This table gives calculated change in volume per atom and substitution energy for 8 point defects in crystals that contain cadmium. All values come from PET-OMat-S calculations that we run in UPET 0.3.1.

```
crystal     crystal structure                      defect  change in volume (%)  substitution energy (eV)
Zn3CdHg2S6               P3m1  Ga-doped, cell of 36 atoms                  0.95                     0.736
Mg2Cd3Se5               I-4m2  As-doped, cell of 50 atoms                  0.25                     1.617
ZnCdSe2                  P3m1  Bi-doped, cell of 32 atoms                  1.93                     2.607
Na2Cd3S4                P-43m  Pt-doped, cell of 36 atoms                 −2.15                     3.635
Zn3Cd2O5                  R3m  Mg-doped, cell of 30 atoms                 −0.03                    −2.376
MgCdSn2O6                  R3  In-doped, cell of 40 atoms                 −0.32                    −0.403
Zn3CdO4                  P3m1  Ga-doped, cell of 32 atoms                  0.33                    −0.493
Zn3Cd3SeS5                 Cm  Al-doped, cell of 24 atoms                  0.56                     0.213
```

The substitution energy does not follow the change in volume per atom in any clear way here. The mean change in volume per atom is 0.75 % for the 5 crystals that contain zinc, compared with −0.74 % for the rest of the table. The largest change in volume per atom we find is that of Bi-doped ZnCdSe2, 1.93 %, and the smallest change in volume per atom is that of Pt-doped Na2Cd3S4, −2.15 %. I treat the defects as neutral and give their energies for atoms exchanged with the pure elements.